### Notes on mean nearest-neighbour distance and density in crystals that contain tin

Table of mean nearest-neighbour distance and density, calculated with rVV10 in the unnamed code, covering 16 crystals that contain tin. Mean atomic mass comes straight from the formula, not from the calculations.

```
crystal	structure	mean nearest-neighbour distance (Å)	density (g/cm³)	mean atomic mass (u)
GeSnC2	P-6m2	2.00	4.897	53.8
ZnSn3O4	Pmm2	2.14	5.492	60.7
CdSn5O6	Pm	2.16	6.041	66.8
ZnCd3Sn2O6	P4mm	2.22	6.150	61.3
NbSiSnC	P3m1	2.25	6.059	62.9
TiGeSnC	R3m	2.27	5.175	62.8
BeSnS2	P-6m2	2.32	3.223	48.0
GeSnS3	P2_1/c	2.34	3.795	57.5
Sn2Sb2O5	P-3m1	2.40	6.249	62.3
ZnHgSn2S4	P4/nmm	2.61	5.196	79.0
HfSn2Se2S4	C2/m	2.64	5.218	78.0
Ge6Sn2Te3Se5	Pm	2.71	5.408	90.7
GeSnSe2	Pmn2_1	2.72	5.381	87.3
VSnTe4	P2/m	2.79	6.242	113.3
Hg3SnTe2Se2	Pm	2.93	8.312	141.7
SnI2	CdI2 type	3.23	4.995	124.2
```

The mean atomic mass broadly follows the mean nearest-neighbour distance: a larger mean nearest-neighbour distance usually comes with a higher mean atomic mass. Against the trend, GeSnS3 has a mean atomic mass of 57.5 u, lower than the 66.8 u of CdSn5O6, even though its mean nearest-neighbour distance of 2.34 Å is larger than the 2.16 Å of CdSn5O6. The same happens with BeSnS2 against ZnSn3O4. BeSnS2 shows the larger mean nearest-neighbour distance, 2.32 Å to 2.14 Å, while its mean atomic mass of 48.0 u is lower than the 60.7 u of ZnSn3O4. Of all entries, SnI2 shows the largest mean nearest-neighbour distance (3.23 Å) and GeSnC2 the smallest (2.00 Å).